Results for point defects in crystals that contain iodine: gap between filled and empty levels and maximum atomic spin moment

Below are the gap between filled and empty levels and maximum atomic spin moment of 15 point defects in crystals that contain iodine. They were calculated, not measured. The method was r2SCAN, and the program was VASP.

| crystal | crystal structure | defect | gap between filled and empty levels (eV) | max. spin moment of an atom (μB) |
|---|---|---|---|---|
| ZnAg2I4 | Pmn2_1 | Bi-doped, cell of 28 atoms | 1.00 | 0.388 |
| RbKIBr | P4/mmm | Se-doped, cell of 32 atoms | 0.80 | 0.510 |
| BaIF | P4/nmm | O-doped, cell of 24 atoms | 0.62 | 0.637 |
| CdI2 | – | 12.5% S, sheet | 0.53 | 0.474 |
| K5ICl4 | R-3m | Cl vacancy (site 2 of 2), cell of 29 atoms | 0.49 | 0.011 |
| BiSI | Pnma | Bi vacancy, cell of 23 atoms | 0.45 | 0.179 |
| ZnI2O6 | P2_1 | 12.5% Si | 0.32 | 0.235 |
| NaCa2TlI6 | Amm2 | Se-doped, cell of 30 atoms | 0.27 | 0.343 |
| Sr2H3I | P-3m1 | I vacancy, cell of 23 atoms | 0.10 | 0.018 |
| Cs2SnI5Br | I4mm | Nb-doped, cell of 36 atoms | 0.03 | 0.748 |
| MgI2 | – | Cu-doped, sheet, cell of 36 atoms | 0.00 | 0.378 |
| BaI2 | P-62m | Ba vacancy (site 1 of 2), cell of 26 atoms | 0.00 | 0.185 |
| CsRbIBr | P4/mmm | 12.5% Te | 0.00 | 0.451 |
| KI | rock salt | Pb-doped, cell of 32 atoms | 0.00 | 0.326 |
| Ca2AsI | P3m1 | 25% Sn | 0.00 | 0.284 |

The gaps between filled and empty levels and the maximum atomic spin moments of these crystals appear unrelated. Sorted by maximum atomic spin moment, the table starts with the Cl vacancy in K5ICl4 at 0.011 μB. It ends with Nb-doped Cs2SnI5Br at 0.748 μB. Taken together, the 3 crystals that contain bromine average 0.570 μB in maximum atomic spin moment. The remaining crystals average 0.288 μB.